Here we look at 19 crystals of space group P2_1/c. Their mean nearest-neighbour distance, Young's modulus, minimum optical phonon frequency and maximum zone-centre phonon frequency without LO shift were calculated with MACE-MPA-0 in MACE 0.3.16 and are given in the table.

| crystal | mean nearest-neighbour distance (Å) | Young's modulus (GPa) | min. optical phonon at Γ (cm⁻¹) | max. phonon at Γ, no LO shift (cm⁻¹) |
|---|---|---|---|---|
| TaRuS4 | 2.3879 | 160.3 | -80 | 347.7 |
| ZnAg2O2 | 2.0721 | 32.0 | 33 | 544.5 |
| CaLa2SnO6 | 2.1766 | 149.6 | 73 | 588.1 |
| La2ScInO6 | 2.1776 | 175.3 | 83 | 593.1 |
| La2YScO6 | 2.1954 | 173.2 | 82 | 598.6 |
| CaLa2ZrO6 | 2.1944 | 149.2 | 61 | 621.7 |
| CaLa2TiO6 | 2.1018 | 163.8 | 74 | 638.3 |
| La2MgZrO6 | 2.1742 | 172.7 | 79 | 641.1 |
| MgSc2GeO6 | 1.9594 | 219.8 | 109 | 662.2 |
| TiTaO4 | 2.0271 | 222.4 | -115 | 663.5 |
| CaSc2ZrO6 | 2.0792 | 156.0 | -88 | 719.8 |
| NbAlO4 | 1.9055 | 259.5 | -211 | 758.5 |
| YNbO4 | 2.0381 | 200.8 | -178 | 769.3 |
| YScAl2O6 | 1.8664 | 120.6 | -139 | 792.1 |
| SrSc2ZrO6 | 2.0353 | 102.7 | -66 | 795.6 |
| LuScAl2O6 | 1.8563 | 173.4 | -117 | 798.1 |
| Sn2Sb2O7 | 1.9735 | 35.0 | -41 | 801.0 |
| TaFeO4 | 1.9944 | 239.2 | 67 | 801.8 |
| TaVO4 | 1.9938 | 241.5 | 73 | 823.9 |

Of the crystals in the table, TaVO4 has the highest maximum zone-centre phonon frequency without LO shift, at 823.9 cm⁻¹, and TaRuS4 has the lowest maximum zone-centre phonon frequency without LO shift, at 347.7 cm⁻¹. Crystals with a larger mean nearest-neighbour distance mostly have a lower maximum zone-centre phonon frequency without LO shift. Not every pair fits. SrSc2ZrO6 has a mean nearest-neighbour distance of 2.0353 Å and MgSc2GeO6 one of 1.9594 Å, so the mean nearest-neighbour distance of SrSc2ZrO6 is larger, but the maximum zone-centre phonon frequency without LO shift of SrSc2ZrO6 is higher: 795.6 cm⁻¹, compared with 662.2 cm⁻¹ for MgSc2GeO6. The mean maximum zone-centre phonon frequency without LO shift is 782.9 cm⁻¹ for the 3 crystals that contain aluminium and 663.1 cm⁻¹ for those that do not. A short word on reading the phonon frequencies below: where a value is negative, the frequency is in fact imaginary, which means the structure is unstable in this form.